Computed Drude plasma energy and volume per atom across crystals of space group P6/mmm

I run PBE calculations in GPAW 26.7.0 for 8 crystals of space group P6/mmm, and the table shows the resulting Drude plasma energy and volume per atom.

\begin{tabular}{lrr}
\hline
crystal & Drude plasma energy (eV) & volume per atom (Å³) \\
\hline
TaB2 & 9.0 & 9.22 \\
NbB2 & 8.4 & 9.25 \\
HfC2 & 8.1 & 9.71 \\
MgB2 & 7.0 & 9.61 \\
VB2 & 6.0 & 7.89 \\
ScB2 & 5.6 & 10.02 \\
TaGa2 & 4.9 & 16.47 \\
ZrB2 & 4.3 & 10.24 \\
\hline
\end{tabular}

On the whole, the Drude plasma energy falls as the volume per atom rises: where the volume per atom is larger, the Drude plasma energy tends to be lower. Compare NbB2 with VB2. The volume per atom is 9.25 Å³ for NbB2 and 7.89 Å³ for VB2. The Drude plasma energy is 8.4 eV and 6.0 eV. So NbB2 has the larger volume per atom and yet the higher Drude plasma energy.